### The mean nearest-neighbour distance and lattice parameter c of crystals of space group P4/nmm that contain vanadium

Here we look at 10 crystals of space group P4/nmm that contain vanadium. For each one, the table gives the mean nearest-neighbour distance and lattice parameter c as calculated with MACE-MPA-0 using MACE.

| crystal | mean nearest-neighbour distance (Å) | c (Å) |
|---|---|---|
| TiVN | 2.0022 | 7.1701 |
| TiVC | 2.0344 | 7.3584 |
| NbVC | 2.0723 | 7.4203 |
| VMnP | 2.3755 | 6.2970 |
| VNiPt | 2.4222 | 5.4114 |
| VMnAs | 2.4775 | 6.2300 |
| VPdSi | 2.5053 | 7.5437 |
| TiVAs | 2.5849 | 8.0536 |
| VAu | 2.6348 | 6.3292 |
| NbV | 2.6924 | 6.3235 |

Looking down the column, TiVAs has the largest lattice parameter c in the table (8.0536 Å), while VNiPt has the smallest (5.4114 Å). Comparing mean nearest-neighbour distance and lattice parameter c in this table, no clear relation between the two appears. Splitting the table into two groups helps. Those that contain titanium, 3 crystals in all, average 7.5274 Å in lattice parameter c, compared with 6.5079 Å for the rest.